**Distance to the site's neighbours and change in volume per atom in point defects in crystals that contain nitrogen**

This table gives distance to the site's neighbours and change in volume per atom for 17 point defects in crystals that contain nitrogen, all values calculated with PET-OMAD-S+D3(BJ) in UPET.

```
crystal      crystal structure                                                                defect  mean distance to neighbours (Å)  change in volume (%)
YN                   rock salt                                            Ti-doped, cell of 32 atoms                            2.264                −2.383
YSc2AlN4                   R3m                                            Zr-doped, cell of 32 atoms                            2.230                −1.181
YGa3N4                    P3m1                                            Si-doped, cell of 32 atoms                            1.809                −1.162
Sc2AlInN4                 P2/m                                            Sn-doped, cell of 32 atoms                            2.183                −0.284
GaB3P2N2                    Cm                                             S-doped, cell of 32 atoms                            1.890                −0.164
GaAlN2                    P3m1  Ge-doped, +1.6% biaxial strain in the (0001) plane, cell of 32 atoms                            1.903                 0.186
Sc2Al2In3N7                R3m                                                               4.76% O                            2.260                 0.198
AlIn5As2N4                  Cm                                            Zn-doped, cell of 36 atoms                            2.330                 0.283
YScInN3                   I4mm                                                               16.7% O                            2.331                 0.469
AlGa6InN8                P-42m                                                               12.5% C                            2.002                 1.278
ScAlIn2N4                   Pm                                                                 25% O                            2.151                 1.304
Sc5AlN6                   C2/m                                                               16.7% C                            2.217                 2.029
Al4As2PN                    Cm                                            Sb-doped, cell of 32 atoms                            2.565                 2.075
InN                   wurtzite                                                               6.25% S                            2.488                 3.069
Sc7AlN8                   C2/m                                             S-doped, cell of 32 atoms                            2.369                 3.152
AlBPN                      R3m                                            Si-doped, cell of 28 atoms                            1.966                 5.237
BN                    wurtzite                                            Se-doped, cell of 36 atoms                            1.862                 6.179
```

No consistent connection between change in volume per atom and distance to the site's neighbours appears in the table.